## Table of density, mean nearest-neighbour distance and band gap for crystals of space group R3m

So far I have finished 11 crystals of space group R3m. The table shows their density, mean nearest-neighbour distance and band gap, all calculated with AM05 in SIESTA.

| crystal | density (g/cm³) | mean nearest-neighbour distance (Å) | band gap (eV) |
|---|---|---|---|
| Al2Au2C3 | 8.7 | 2.0113 | 0.000 |
| CoPdSO | 7.0 | 2.0221 | 0.000 |
| Cd2TeSe | 5.6 | 2.6966 | 0.295 |
| SrZrAg2Sn2 | 6.9 | 2.8097 | 0.000 |
| GaAlSb2 | 4.8 | 2.6696 | 0.358 |
| Ga2CS | 4.7 | 2.0714 | 0.862 |
| CdHgSeS | 6.4 | 2.5940 | 0.000 |
| SiGe5C2 | 5.1 | 2.1361 | 0.000 |
| SbAs | 6.3 | 2.7546 | 0.000 |
| KLaBrN | 4.5 | 2.7911 | 2.192 |
| Al2GaInP4 | 3.4 | 2.3919 | 1.222 |

Among these results, Al2GaInP4 has the lowest density (3.4 g/cm³) and Al2Au2C3 the highest density (8.7 g/cm³). Broadly, a crystal with a larger band gap has a lower density in these results. The trend fails for Cd2TeSe and SiGe5C2. Cd2TeSe leads in band gap, 0.295 eV to 0.000 eV, and yet its density of 5.6 g/cm³ is higher than the 5.1 g/cm³ of SiGe5C2. Averaged over the 3 crystals that contain gallium, the density is 4.3 g/cm³. For the rest it is 6.3 g/cm³.